## Crystals that contain hafnium: calculated formation energy and mean nearest-neighbour distance

Calculated values of the formation energy and mean nearest-neighbour distance for 8 crystals that contain hafnium are summarized below. The calculations used r2SCAN as implemented in VASP. It should be kept in mind that these calculations do not establish whether every crystal listed can be made. Some exist only on paper.

| crystal | structure | formation energy (eV/atom) | mean nearest-neighbour distance (Å) |
|---|---|---|---|
| HfSiO4 | P6_3mc | -3.31 | 1.67 |
| HfWN | Cm | -0.89 | 2.12 |
| HfVCN | I-4m2 | -1.17 | 2.14 |
| ZrHfMoN3 | P3m1 | -1.40 | 2.21 |
| ZrHf2Pb3O9 | P4/mmm | -2.79 | 2.23 |
| Ca3Hf3Ge2C2 | P-4m2 | -0.35 | 2.45 |
| HfTi3Si4 | Pmc2_1 | -0.80 | 2.49 |
| HfSi2 | P6/mmm | -0.13 | 2.51 |

The values of the mean nearest-neighbour distance span a range between HfSiO4, at 1.67 Å, and HfSi2, at 2.51 Å. The formation energy and the mean nearest-neighbour distance broadly rise together: a higher formation energy usually goes with a larger mean nearest-neighbour distance. Compared with ZrHf2Pb3O9, HfWN has a higher formation energy (-0.89 eV/atom versus -2.79 eV/atom) but a mean nearest-neighbour distance that is smaller (2.12 Å versus 2.23 Å), contrary to the general tendency.